# Computed values of density and shear modulus for crystals of space group Pm-3m

This table presents the density and shear modulus of 18 crystals of space group Pm-3m. The values were computed with PET-OMAD-S using UPET.

```
crystal   density (g/cm³)  shear modulus (GPa)
Ti3TaC4               7.6                173.3
Hf3TaC4              13.4                171.6
YTi3N4                5.7                165.9
Y3TiN4                5.9                139.6
Sc4As3P               4.7                 52.4
LaSc3P4               4.0                 40.9
Sn4AsP3               6.2                 40.0
Mg4Te3S               4.5                 34.5
La3YS4                5.6                 29.8
NiPt3Si8              7.9                 25.5
SrSn3Te4              6.1                 21.3
La4As3P               5.9                 17.2
Na8Se3S               2.5                 14.8
KNa3Br4               3.1                 10.7
KLi3I4                3.8                 10.0
K4H3I                 1.9                  9.5
RbLi3I4               3.8                  8.9
RbK3I4                3.3                  5.2
```

A higher density is usually accompanied by a higher shear modulus in this table. Not every pair follows the trend. NiPt3Si8, whose density is higher than that of YTi3N4 (7.9 g/cm³ versus 5.7 g/cm³), has a shear modulus of 25.5 GPa, which is lower than the 165.9 GPa found for YTi3N4. Similarly, whereas La4As3P has a higher density than LaSc3P4 (5.9 g/cm³ and 4.0 g/cm³ respectively), the shear modulus of La4As3P is lower than that of LaSc3P4, with values of 17.2 GPa and 40.9 GPa. A mean density of 3.0 g/cm³ is found for the 4 entries that contain potassium, against 6.0 g/cm³ for the rest of the table.